The 13 films with (110) faces below are listed with their work function and density of states near the Fermi level, computed by PBEsol in CP2K. The geometries were taken from a prior relaxation with r2SCAN.

| crystal | crystal structure | film | work function (eV) | DOS within 0.2 eV of the Fermi level (states/eV per atom) |
|---|---|---|---|---|
| Ta2CN(110) | Cmc2_1 | 12.4 Å | 3.1 | 0.5 |
| Zr5Te4(110) | I4/m | 15.2 Å | 3.8 | 0.6 |
| Cd(110) | I4/mmm | 13.6 Å | 4.0 | 0.3 |
| LiPd2Ge(110) | Heusler | 6.4 Å | 4.1 | 0.5 |
| TaW(110) | Cmme | 6.6 Å | 4.2 | 1.2 |
| Ti4Al5Ag(110) | P4/mmm | 6.0 Å | 4.3 | 1.1 |
| YPt2Ge2(110) | P4/nmm | 6.3 Å | 4.4 | 0.7 |
| Ti2TaBi(110) | P4/mmm | 12.3 Å | 4.4 | 0.9 |
| W3Mo4(110) | C2/m | 8.6 Å | 4.4 | 0.8 |
| TiAlCu2(110) | Heusler | 8.4 Å | 4.6 | 0.6 |
| TiTaSi2Ge2(110) | F222 | 4.2 Å | 4.6 | 0.4 |
| NbW4(110) | I4/mmm | 6.7 Å | 5.0 | 1.0 |
| NiSi(110) | Pmmn | 8.8 Å | 5.0 | 0.2 |

No trend linking density of states near the Fermi level to work function is evident in the data.